The values of density of states near the Fermi level, mean nearest-neighbour distance, surface energy and work function in the table come from r2SCAN calculations in VASP on 9 films that contain copper.

| crystal | crystal structure | film | DOS within 0.2 eV of the Fermi level (states/eV per atom) | mean nearest-neighbour distance (Å) | surface energy (J/m²) | work function (eV) |
|---|---|---|---|---|---|---|
| Cu2PdSn(010) | P2_1/m | 4.4 Å | 0.486 | 2.5953 | 1.02 | 4.6 |
| CuAg(11-20) | R-3m | 4.1 Å | 0.280 | 2.5767 | 1.24 | 4.3 |
| Cu3Ge(100) | Pmmn | 10.4 Å | 0.336 | 2.5707 | 1.08 | 4.8 |
| CoCuSn2(10-10) | P-3m1 | 3.4 Å | 0.548 | 2.5627 | 0.92 | 4.5 |
| Cu2Pt(010) | P2_1/m | 6.8 Å | 0.458 | 2.5135 | 1.91 | 4.6 |
| ZnCuTe2(11-20) | P3m1 | 4.1 Å | 0.474 | 2.4779 | 0.34 | 5.5 |
| NiCu5(100) | C2/m | 11.3 Å | 0.434 | 2.4628 | 1.83 | 4.5 |
| CuS2(001) | Pa-3 | 11.4 Å | 0.501 | 2.1489 | 0.30 | 5.3 |
| BaCuO2(001) | Cmcm | 6.0 Å | 0.897 | 2.0618 | 0.86 | 3.0 |

Of all entries, BaCuO2(001) has the highest density of states near the Fermi level, at 0.897 states/eV per atom, and CuAg(11-20) has the lowest, at 0.280 states/eV per atom. Crystals with a higher density of states near the Fermi level mostly have a lower surface energy. CoCuSn2(10-10) and ZnCuTe2(11-20) run against this tendency: CoCuSn2(10-10) has the higher density of states near the Fermi level of the two (0.548 states/eV per atom against 0.474 states/eV per atom), yet its surface energy, 0.92 J/m², is higher than that of ZnCuTe2(11-20), 0.34 J/m².